The table gives minimum direct gap and lattice parameter a for 8 crystals of space group R-3m that contain tellurium, calculated with r2SCAN+D4 in VASP 6.6.1. The column of mean atomic mass needs no calculation, only the formula.

| crystal | mean atomic mass (u) | minimum direct gap (eV) | a (Å) |
|---|---|---|---|
| Sb2Te2Se | 115.5 | 0.2 | 4.201 |
| Sb2Te3 | 125.3 | 0.3 | 4.286 |
| BiSbTe3 | 142.7 | 0.5 | 4.344 |
| Sb2TeSe2 | 105.8 | 0.6 | 4.119 |
| Bi2Te3 | 160.2 | 0.7 | 4.398 |
| ZnTe | 96.5 | 1.2 | 4.284 |
| La2Te2S | 113.0 | 1.5 | 4.494 |
| MgTe | 76.0 | 2.8 | 4.630 |

As a rule, though with exceptions, a crystal with a larger lattice parameter a here also has a larger minimum direct gap. Not every pair follows the tendency. Sb2Te3 has a larger lattice parameter a than Sb2TeSe2 (4.286 Å and 4.119 Å), but its minimum direct gap is smaller (0.3 eV and 0.6 eV). BiSbTe3 is another exception. It has the larger lattice parameter a (4.344 Å against 4.284 Å for ZnTe), yet its minimum direct gap is smaller, at 0.5 eV against 1.2 eV. Mean lattice parameter a: 4.237 Å for the 4 crystals that contain antimony, 4.451 Å for the rest.